Computed values of density and volume per atom for crystals of space group P-3m1 that contain sulfur

For this report, the density and volume per atom of 13 crystals of space group P-3m1 that contain sulfur were calculated with PET-OMAD-S using UPET, and the results are collected in the following table.

```json
[
  {"crystal": "Hf2SN2", "density (g/cm³)": 9.958, "volume per atom (Å³)": 13.91},
  {"crystal": "Ge6SeS5", "density (g/cm³)": 4.809, "volume per atom (Å³)": 19.43},
  {"crystal": "Ge3SeS2", "density (g/cm³)": 5.041, "volume per atom (Å³)": 19.82},
  {"crystal": "GaIn2S3", "density (g/cm³)": 5.247, "volume per atom (Å³)": 20.86},
  {"crystal": "Ge3Te2S", "density (g/cm³)": 5.986, "volume per atom (Å³)": 23.36},
  {"crystal": "HgPb2SeS2", "density (g/cm³)": 8.553, "volume per atom (Å³)": 24.53},
  {"crystal": "Sr2CaS3", "density (g/cm³)": 3.430, "volume per atom (Å³)": 25.13},
  {"crystal": "La2S3", "density (g/cm³)": 4.761, "volume per atom (Å³)": 26.09},
  {"crystal": "Pb6SeS5", "density (g/cm³)": 7.839, "volume per atom (Å³)": 26.17},
  {"crystal": "Pb3SeS2", "density (g/cm³)": 7.955, "volume per atom (Å³)": 26.61},
  {"crystal": "Sn3Te2S", "density (g/cm³)": 6.291, "volume per atom (Å³)": 28.30},
  {"crystal": "Pb3Te2S", "density (g/cm³)": 8.192, "volume per atom (Å³)": 30.70},
  {"crystal": "CsLi3S2", "density (g/cm³)": 1.933, "volume per atom (Å³)": 31.20}
]
```

Knowing the density of a crystal in this table does not give a clear indication of its volume per atom. In general, density equals the mean atomic mass over the volume per atom. Using u for the mass and Å³ for the volume, the quotient has to be multiplied by 1.6605 to give g/cm³. The two ends of the range of density are Hf2SN2, with the highest density of 9.958 g/cm³, and CsLi3S2, with the lowest density of 1.933 g/cm³. When only one element is changed down a group, as in Ge3Te2S 5.986 g/cm³, Sn3Te2S 6.291 g/cm³, Pb3Te2S 8.192 g/cm³, the density goes up at every step. A mean density of 8.135 g/cm³ is found for the 4 crystals that contain lead, against 5.273 g/cm³ for all the others.